The table below lists 11 point defects in crystals that contain nitrogen with their gap between filled and empty levels, substitution energy, change in volume per atom and distance to the site's neighbours. All of these values come from r2SCAN+rVV10 calculations run in the unnamed plane-wave code.

| crystal | crystal structure | defect | gap between filled and empty levels (eV) | substitution energy (eV) | change in volume (%) | mean distance to neighbours (Å) |
|---|---|---|---|---|---|---|
| AgBC4N4 | P-43m | Al-doped, cell of 40 atoms | 4.255 | 0.010 | 5.44 | 1.953 |
| YGa2N3 | P3m1 | Al-doped, cell of 24 atoms | 1.806 | -1.722 | -0.67 | 1.947 |
| TaNO | C2/m | Bi-doped, cell of 48 atoms | 1.677 | 7.591 | 1.30 | 2.186 |
| CdSiN2 | Pna2_1 | P-doped, cell of 32 atoms | 1.427 | 2.386 | 4.24 | 2.157 |
| Zn2GaNO2 | Cmc2_1 | Cd-doped, cell of 36 atoms | 0.165 | 3.990 | 2.04 | 2.157 |
| Al6C3N2 | R-3m | Ga-doped, cell of 44 atoms | 0.026 | 1.258 | 0.24 | 1.932 |
| BaHfN2 | P4/nmm | Ta-doped, cell of 32 atoms | 0.000 | 1.505 | -0.78 | 2.064 |
| ScAl2In3N6 | P31m | Hg-doped, cell of 36 atoms | 0.000 | 3.759 | 0.38 | 2.242 |
| AlGa5N6 | P3m1 | Pb-doped, cell of 48 atoms | 0.000 | 4.920 | 2.50 | 2.201 |
| GaInN2 | P-4m2 | Pb-doped, −0.5% biaxial strain in the (001) plane, cell of 32 atoms | 0.000 | 2.442 | 1.05 | 2.211 |
| ScAlN2 | P-3m1 | Hf-doped, cell of 48 atoms | 0.000 | 0.127 | 0.16 | 2.176 |

Roughly speaking, the crystals that have the higher substitution energy are also the ones with the larger distance to the site's neighbours, though there are exceptions. Bi-doped TaNO and Hg-doped ScAl2In3N6 go against the trend. Bi-doped TaNO has the higher substitution energy of the two (7.591 eV versus 3.759 eV), but its distance to the site's neighbours of 2.186 Å is smaller than the 2.242 Å we get for Hg-doped ScAl2In3N6. Of all the crystals here, Bi-doped TaNO has the highest substitution energy, at 7.591 eV, and Al-doped YGa2N3 has the lowest, at -1.722 eV. The defects are neutral, and their energies are for atoms exchanged with the pure elements.